Exercise: minimum direct gap and effective hole mass for a set of crystals that contain tin

The minimum direct gap and effective hole mass of 13 crystals that contain tin appear in the table that follows. They come from calculations with GLLB-SC, carried out in GPAW. Before these calculations were made, each structure was relaxed using HSE06. The mean atomic mass is simply worked out from the formula, and so stands apart from the calculated values.

| crystal | minimum direct gap (eV) | hole mass (mₑ) | mean atomic mass (u) |
|---|---|---|---|
| CaSn2O5 (C2/c) | 4.052 | 2.181 | 45 |
| Li8SnPbO8 (Amm2) | 4.129 | 2.061 | 28 |
| SnO2 (rutile) | 3.272 | 1.818 | 50 |
| SnS2 (Fd-3m) | 2.611 | 0.938 | 61 |
| ZnSnPbSe3 (P3m1) | 2.039 | 0.604 | 105 |
| SiSnPb2P4 (I-4) | 0.780 | 0.526 | 86 |
| Ca2SiSnP4 (I-4) | 2.973 | 0.514 | 44 |
| Cd2SiSnP4 (I-4) | 2.175 | 0.389 | 62 |
| Mg2SiSnAs4 (I-4) | 2.177 | 0.368 | 62 |
| ZnSnP2 (I-42d) | 1.651 | 0.190 | 62 |
| Be2GeSnAs4 (I-4) | 1.430 | 0.187 | 64 |
| SnPb5Te6 (C2/m) | 1.046 | 0.130 | 160 |
| ZnSnAsP (I2_12_12_1) | 0.870 | 0.118 | 72 |

The effective hole mass is largest for CaSn2O5 (2.181 mₑ) and smallest for ZnSnAsP (0.118 mₑ). Crystals with a larger minimum direct gap tend, on the whole, to have a larger effective hole mass as well.

Compare ZnSnP2 with SiSnPb2P4: ZnSnP2 has the larger minimum direct gap, 1.651 eV as against 0.780 eV, and yet its effective hole mass (0.190 mₑ) is smaller than that of SiSnPb2P4 (0.526 mₑ). Comparing Ca2SiSnP4 with ZnSnPbSe3 gives another exception. Although Ca2SiSnP4 has the larger minimum direct gap, at 2.973 eV against 2.039 eV, its effective hole mass of 0.514 mₑ is smaller than the 0.604 mₑ found for ZnSnPbSe3. If we group together the 3 crystals that contain oxygen, their effective hole masses average 2.020 mₑ. The other crystals average 0.396 mₑ. It should be borne in mind that such calculations cannot tell us whether every one of these crystals can be made. Some exist only on paper.